Gap between filled and empty levels and maximum atomic spin moment of point defects in crystals that contain oxygen from calculation

For 7 point defects in crystals that contain oxygen, the table reports gap between filled and empty levels and maximum atomic spin moment. All entries come from rev-vdW-DF2 calculations run in VASP. Structures used here were relaxed beforehand with r2SCAN.

| crystal | crystal structure | defect | gap between filled and empty levels (eV) | max. spin moment of an atom (μB) |
|---|---|---|---|---|
| La3SO3 | R-3 | Sb-doped, cell of 28 atoms | 0.07 | 0.04 |
| Sn2O3 | – | Bi-doped, sheet, cell of 30 atoms | 0.06 | 0.20 |
| CaSnO3 | R-3 | 25% Ga | 0.00 | 0.15 |
| AlAgO2 | R-3m | Hg-doped, cell of 28 atoms | 0.00 | 0.14 |
| Ag3SeNO3 | R3c | Ge-doped, cell of 32 atoms | 0.00 | 0.00 |
| LuScSi2O7 | C2 | Lu interstitial, cell of 34 atoms | 0.10 | 0.21 |
| In2Si2O7 | C2/m | C-doped, cell of 44 atoms | 0.71 | 0.75 |

Across the table, gap between filled and empty levels mostly increases along with maximum atomic spin moment, so a larger maximum atomic spin moment tends to mean a larger gap between filled and empty levels. Consider CaSnO3 with 25% Ga and Sb-doped La3SO3. Although the maximum atomic spin moment of CaSnO3 with 25% Ga is larger (0.15 μB against 0.04 μB), its gap between filled and empty levels is smaller: 0.00 eV against 0.07 eV.